**Change in volume per atom and distance to the site's neighbours of beryllium-doped crystals**

Using tblite with GFN1-xTB, we computed the change in volume per atom and distance to the site's neighbours of 17 beryllium-doped crystals. The results are listed in the table.

```
crystal     crystal structure                                                               defect  change in volume (%)  mean distance to neighbours (Å)
B3AsN2                     Cm                                           Be-doped, cell of 36 atoms                   0.0                            1.617
BP                      I-4m2  Be-doped, +1.5% biaxial strain in the (001) plane, cell of 32 atoms                   0.5                            2.060
B3AsP2                   Pmm2                                           Be-doped, cell of 24 atoms                   1.4                            2.072
InP               zinc blende                                           Be-doped, cell of 32 atoms                  -3.2                            2.249
In4As3P                 P-4m2                                           Be-doped, cell of 32 atoms                  -3.7                            2.256
Al3Ga3AsP5                 P1                                           Be-doped, cell of 36 atoms                  -2.0                            2.288
GaAl3As4                P-43m                                           Be-doped, cell of 32 atoms                  -2.5                            2.303
AlAs              zinc blende                                           Be-doped, cell of 32 atoms                  -1.8                            2.307
Al2GaAs3                 Imm2                                           Be-doped, cell of 30 atoms                  -2.0                            2.317
Ga3As2P                  P3m1                                           Be-doped, cell of 24 atoms                  -3.7                            2.320
Ga5As4P                   I-4                                           Be-doped, cell of 30 atoms                  -2.9                            2.322
Al3Ga4As7                  Cm                                           Be-doped, cell of 28 atoms                  -2.1                            2.326
AlGa2As2P                  Pm                                           Be-doped, cell of 24 atoms                  -2.6                            2.333
AlGa4As5                  I-4                                           Be-doped, cell of 40 atoms                  -1.4                            2.333
GaAlAs2                   R3m                                           Be-doped, cell of 32 atoms                  -1.8                            2.342
Ga3AlAs4                 Amm2                                           Be-doped, cell of 32 atoms                  -1.8                            2.345
Ru                        hcp                                           Be-doped, cell of 36 atoms                  -0.3                            2.731
```

The largest distance to the site's neighbours in the table was found for Be-doped Ru, at 2.731 Å, while the smallest distance to the site's neighbours was that of Be-doped B3AsN2, at 1.617 Å. Sorting the crystals by distance to the site's neighbours did not bring them into any recognisable order of change in volume per atom. Although the distance to the site's neighbours of Be-doped Ga3As2P (2.320 Å) was very close to that of Be-doped AlGa4As5 (2.333 Å), the change in volume per atom was clearly different: -3.7 % for Be-doped Ga3As2P and -1.4 % for Be-doped AlGa4As5.